Calculated values of the lattice parameter a, density, maximum zone-centre phonon frequency without LO shift and formation energy for 13 crystals with the Heusler structure are summarized below. The calculations used PBEsol as implemented in GPAW 26.7.0.

\begin{tabular}{lrrrr}
\hline
crystal & a (Å) & density (g/cm³) & max. phonon at Γ, no LO shift (cm⁻¹) & formation energy (eV/atom) \\
\hline
CuAu2Sn & 6.5248 & 13.8 & 128.11 & -0.0258 \\
Al2PtIr & 6.0654 & 13.1 & 322.99 & -0.8492 \\
Co2PtGe & 5.8544 & 12.8 & 217.54 & -0.0429 \\
CuHg2Bi & 7.0696 & 12.7 & 80.75 & 0.3274 \\
MnAlAu2 & 6.3138 & 12.6 & 219.27 & -0.2249 \\
CuAgPd2 & 6.1382 & 11.0 & 206.22 & -0.0008 \\
ZnAg2Sn & 6.6274 & 9.1 & 118.76 & 0.0890 \\
LiGaAg2 & 6.2545 & 7.9 & 358.31 & -0.2483 \\
LiPdSn2 & 6.6785 & 7.8 & 274.66 & -0.4077 \\
VNi2Si & 5.6509 & 7.2 & 300.91 & -0.4124 \\
LiAl2Pd & 6.0614 & 5.0 & 436.47 & -0.6384 \\
Li2AlAg & 6.2063 & 4.1 & 409.33 & -0.1387 \\
KNa2P & 7.1621 & 2.1 & 168.21 & -0.2817 \\
\hline
\end{tabular}

The values of the formation energy span a range between Al2PtIr, at -0.8492 eV/atom, and CuHg2Bi, at 0.3274 eV/atom. In general, the maximum zone-centre phonon frequency without LO shift is lower where the formation energy is higher, with some exceptions. Compared with LiPdSn2, Li2AlAg has a higher formation energy (-0.1387 eV/atom versus -0.4077 eV/atom) but a maximum zone-centre phonon frequency without LO shift that is higher (409.33 cm⁻¹ versus 274.66 cm⁻¹), contrary to the general tendency.